Computed values of band gap and maximum zone-centre phonon frequency without LO shift for crystals of three elements

I used VASP with PBE to calculate the band gap and maximum zone-centre phonon frequency without LO shift of 8 crystals of three elements. The table collects the results. The mean atomic mass is listed for reference and follows from the formula alone.

| crystal | structure | mean atomic mass (u) | band gap (eV) | max. phonon at Γ, no LO shift (cm⁻¹) |
|---|---|---|---|---|
| LuPO4 | I4_1/amd | 45.0 | 5.80 | 1009 |
| ScAlN2 | Pmmn | 25.0 | 0.88 | 671 |
| GeTeO4 | Cmmm | 44.0 | 0.54 | 657 |
| WMoO6 | P4/n | 47.0 | 0.53 | 1013 |
| TaWN2 | Pmm2 | 98.2 | 0.00 | 585 |
| TaCrC2 | P4/mmm | 64.2 | 0.00 | 640 |
| AlNiCu | P3m1 | 49.7 | 0.00 | 332 |
| GaNi2As | Pmc2_1 | 65.5 | 0.00 | 267 |

I find that a larger band gap usually goes with a lower mean atomic mass here. One deviation concerns LuPO4 and ScAlN2: with 5.80 eV against 0.88 eV, LuPO4 has the larger band gap, yet its mean atomic mass, 45.0 u, is higher than the 25.0 u of ScAlN2. I split the table into the 3 crystals that contain oxygen and the others. The mean band gap is 2.29 eV for the first group and 0.18 eV for the second.